Listed below are 7 crystals of space group Imm2 and their shear modulus, maximum zone-centre phonon frequency without LO shift, longitudinal speed of sound and mean nearest-neighbour distance, each computed in MACE 0.3.16 with MACE-MPA-0+D3(BJ).

| crystal | shear modulus (GPa) | max. phonon at Γ, no LO shift (cm⁻¹) | longitudinal speed of sound (km/s) | mean nearest-neighbour distance (Å) |
|---|---|---|---|---|
| CdHg4Te5 | 12 | 142.44 | 2.8 | 2.84 |
| MgHg4Te5 | 13 | 237.05 | 2.8 | 2.81 |
| In5Sb2As2P | 18 | 314.96 | 3.7 | 2.64 |
| Al3BiAs2 | 26 | 344.87 | 4.7 | 2.50 |
| Al3SbAs2 | 31 | 342.91 | 5.5 | 2.48 |
| Al3As2P | 38 | 406.09 | 6.6 | 2.39 |
| Ga2InN3 | 77 | 659.12 | 6.2 | 1.98 |

For all crystals listed, the sequence by mean nearest-neighbour distance is the sequence by shear modulus reversed, entry for entry. The shear moduli range from 12 GPa for CdHg4Te5 to 77 GPa for Ga2InN3.